# Ionisation energy, band gap and electron affinity of films with (001) faces

The table gives calculated ionisation energy, band gap and electron affinity for 13 films with (001) faces. The calculations were done in GPAW at the PBE level. For the crystal structures we relied on a previous relaxation done with PBEsol.

| crystal | crystal structure | film | ionisation energy (eV) | band gap (eV) | electron affinity (eV) |
|---|---|---|---|---|---|
| GeO2(001) | P4_12_12 | 9.0 Å | 8.1 | 2.2 | 5.81 |
| LiInO2(001) | I4_1/amd | 4.6 Å | 5.3 | 0.8 | 4.52 |
| HfTiO4(001) | P2/c | 7.6 Å | 6.0 | 2.2 | 3.82 |
| PbSe(001) | rock salt | 15.3 Å | 4.3 | 0.6 | 3.74 |
| SiO2(001) | rutile | 5.4 Å | 7.9 | 4.4 | 3.54 |
| Si3Ge(001) | P2/m | 13.4 Å, H-capped | 4.3 | 0.8 | 3.54 |
| PbTe(001) | rock salt | 12.9 Å | 4.5 | 1.0 | 3.49 |
| SiGeSn(001) | C2/m | 5.3 Å, H-capped | 4.8 | 1.4 | 3.43 |
| Sb2O3(001) | Pccn | 8.1 Å | 5.4 | 2.1 | 3.32 |
| HfO2(001) | rutile | 9.6 Å | 6.0 | 3.9 | 2.08 |
| SnF2(001) | P4_12_12 | 8.2 Å | 5.5 | 3.8 | 1.72 |
| AlN(001) | rock salt | 16.2 Å | 4.7 | 3.4 | 1.36 |
| KCl(001) | rock salt | 12.5 Å | 6.2 | 5.0 | 1.20 |

In general, the ionisation energy and the band gap go up together, although not in every case. GeO2(001) and HfO2(001) depart from this pattern. The ionisation energy is higher for GeO2(001) (8.1 eV) than for HfO2(001) (6.0 eV), yet the band gap of GeO2(001), at 2.2 eV, is smaller than the 3.9 eV found for HfO2(001). On average, the ionisation energy is 6.5 eV for the 6 crystals that contain oxygen and 4.9 eV for the rest.